For 9 crystals that contain yttrium, VASP 6.6.1 calculations at the PBE+U level give the maximum atomic spin moment, formation energy and band gap on the k-point mesh shown below. A gap below 0.1 eV counts as zero.

```
crystal,max. spin moment of an atom (μB),formation energy (eV/atom),gap on the k-point mesh (eV)
Y2FeO4 (Pbca),3.71,-3.23,3.4
Sr3YVO6 (C2/c),1.82,-3.21,1.8
YCoAgF6 (P321),2.81,-2.98,2.7
Y2MnNiO6 (P2_1/c),3.17,-2.87,1.9
Ca2YCr3O8 (P4/mmm),2.84,-2.80,0.5
Y2CoOsO7 (Imma),2.99,-2.58,0.0
YZn3CoO6 (R3m),1.98,-2.14,0.3
YCr4Ni3O12 (Im-3),2.81,-2.02,0.2
KYNi6O8 (R-3),1.75,-1.37,1.4
```

By and large, the crystals with the higher formation energy are those with the smaller band gap on the k-point mesh. Against this tendency, the formation energy of KYNi6O8 exceeds that of Y2CoOsO7 (-1.37 eV/atom against -2.58 eV/atom), while its band gap on the k-point mesh is larger: 1.4 eV against 0.0 eV.